### Computed band gap and effective electron mass for crystals that contain indium

The table that follows reports the band gap and effective electron mass of 6 crystals that contain indium, each calculated with r2SCAN+D3(BJ) in the unnamed code. Before these calculations, the structures had been relaxed with PBEsol.

```
crystal             band gap (eV)  electron mass (mₑ)
Sc3Al2InN6 (Cm)             1.611                0.50
Al3Ga4InAs8 (Pm)            1.131                0.09
Al3Ga4InSb8 (Pm)            0.583                0.07
Sc3InN4 (R-3m)              1.044                0.45
Ga2In3As2P3 (R3m)           0.531                0.07
AlIn4As3P2 (I-4m2)          0.925                0.07
```

In general, the effective electron mass is larger where the band gap is larger, although the trend is not strict. The trend does not hold for Al3Ga4InAs8 and Sc3InN4. Although the band gap of Al3Ga4InAs8, 1.131 eV, is larger than that of Sc3InN4, 1.044 eV, its effective electron mass is smaller, at 0.09 mₑ against 0.45 mₑ. Averaged over the 3 crystals that contain gallium, the band gap is 0.748 eV, compared with 1.193 eV for the remaining ones.

Whether all of these crystals can be made is not something these calculations reveal, and some of them have so far existed only on paper.